In the following table, 13 crystals of four elements are compared by their mean nearest-neighbour distance and density, as calculated with PET-OMAD-S in UPET 0.3.1. The chemical formula fixes the mean atomic mass, so this quantity requires no calculation.

| crystal | structure | mean nearest-neighbour distance (Å) | density (g/cm³) | mean atomic mass (u) |
|---|---|---|---|---|
| Ag6AsPSe8 | Pm | 2.4068 | 6.0 | 86.56 |
| Li2CuAgS2 | P-4m2 | 2.4476 | 4.5 | 41.57 |
| SiGeN2O | Cm | 1.7117 | 3.8 | 28.95 |
| Al3Ga3As5N | Pmm2 | 2.3515 | 4.6 | 56.56 |
| TiVCN | P4/mmm | 2.0661 | 5.7 | 31.21 |
| Mg3SnTe2Se2 | Pmmm | 2.8576 | 5.1 | 75.60 |
| Al3GaAs3P | Pm | 2.4131 | 3.8 | 50.80 |
| Al2GaInTe4 | I222 | 2.8149 | 5.7 | 93.61 |
| NiPd2PtSi4 | Pm | 2.3746 | 8.6 | 72.37 |
| NaLiGa2Se4 | C222_1 | 2.4639 | 4.0 | 60.66 |
| Ti2NClF2 | Pmmm | 2.0672 | 3.8 | 30.53 |
| Hf4TiTa5Si6 | P3 | 2.6216 | 11.6 | 114.69 |
| MgZn2HgS4 | Pm | 2.3597 | 4.7 | 60.49 |

The largest mean nearest-neighbour distance belongs to Mg3SnTe2Se2 (2.8576 Å), the smallest to SiGeN2O (1.7117 Å). There is a general tendency for the mean atomic mass to be higher when the mean nearest-neighbour distance is larger. Compared with NiPd2PtSi4, Li2CuAgS2 has a larger mean nearest-neighbour distance (2.4476 Å versus 2.3746 Å) but a lower mean atomic mass (41.57 u versus 72.37 u), contrary to the general pattern. In terms of mean nearest-neighbour distance, Ag6AsPSe8 (2.4068 Å) and Al3GaAs3P (2.4131 Å) are almost indistinguishable. Their mean atomic mass, however, is 86.56 u and 50.80 u respectively.